### Overview of mean nearest-neighbour distance and effective hole mass in crystals that contain hafnium

The table below lists the mean nearest-neighbour distance and effective hole mass of 9 crystals that contain hafnium, all calculated with r2SCAN in VASP.

| crystal | structure | mean nearest-neighbour distance (Å) | hole mass (mₑ) |
|---|---|---|---|
| CaHfS3 | P3m1 | 2.615 | 0.672 |
| HfSiSe4 | I4_1/amd | 2.347 | 0.854 |
| Hf2SnO6 | P-3m1 | 2.176 | 0.965 |
| Hf3Si3N8 | P31c | 1.816 | 1.102 |
| HfSiGeSnO8 | Cmmm | 1.863 | 1.548 |
| KYHf2O6 | Amm2 | 2.131 | 1.570 |
| HfP2S6 | Fdd2 | 2.077 | 1.623 |
| SrHf2Si6PbO18 | P312 | 1.725 | 1.940 |
| ZrHf2TiO8 | P2/m | 2.033 | 1.974 |

As a rule of thumb for this set, the larger the effective hole mass, the smaller the mean nearest-neighbour distance, with some exceptions. The trend does not hold for HfP2S6 and Hf3Si3N8. HfP2S6 has a larger effective hole mass than Hf3Si3N8 (1.623 mₑ and 1.102 mₑ). Its mean nearest-neighbour distance of 2.077 Å is still larger than the 1.816 Å of Hf3Si3N8. The mean nearest-neighbour distance spans from 1.725 Å for SrHf2Si6PbO18 up to 2.615 Å for CaHfS3.